Films that contain fluorine: band gap and ionisation energy

For 13 films that contain fluorine I computed the band gap and ionisation energy using PBE0@PBE as implemented in GPAW. The values are collected below. The crystal structures were relaxed beforehand with PBE, not with the method used here.

| crystal | crystal structure | film | band gap (eV) | ionisation energy (eV) |
|---|---|---|---|---|
| CdF2(111) | fluorite | 9.5 Å | 5.90 | 10.39 |
| Cs2GeF6(110) | Fm-3m | 13.0 Å | 8.87 | 10.28 |
| Ca2HF3(010) | – | 8 Å, H at the surface | 5.46 | 6.58 |
| Ca2PbF6(10-10) | P-3m1 | 3.5 Å | 6.26 | 9.12 |
| NaHClF(11-20) | R3m | 4.1 Å | 7.41 | 8.95 |
| YF3(010) | Pnma | 3.5 Å | 9.84 | 11.37 |
| SnF2(001) | P4_12_12 | 15.0 Å | 4.69 | 6.86 |
| SrMgF4(010) | Cmc2_1 | 14.7 Å | 9.20 | 10.16 |
| CaF2(010) | – | 8 Å, F at the surface | 8.72 | 10.18 |
| MgF2(001) | Pa-3 | 10.0 Å | 8.44 | 10.49 |
| CsLaNF(11-20) | R3m | 5.8 Å | 2.10 | 2.90 |
| CaCdF4(100) | Pmmn | 7.8 Å | 6.68 | 9.20 |
| Sr2ClF3(11-20) | R3m | 4.2 Å | 7.25 | 8.32 |

On the whole, the ionisation energy is higher where the band gap is larger. Compare NaHClF(11-20) with CdF2(111): the first has the larger band gap (7.41 eV against 5.90 eV) and still the lower ionisation energy (8.95 eV against 10.39 eV). In this set the band gap is smallest for CsLaNF(11-20) (2.10 eV) and largest for YF3(010) (9.84 eV).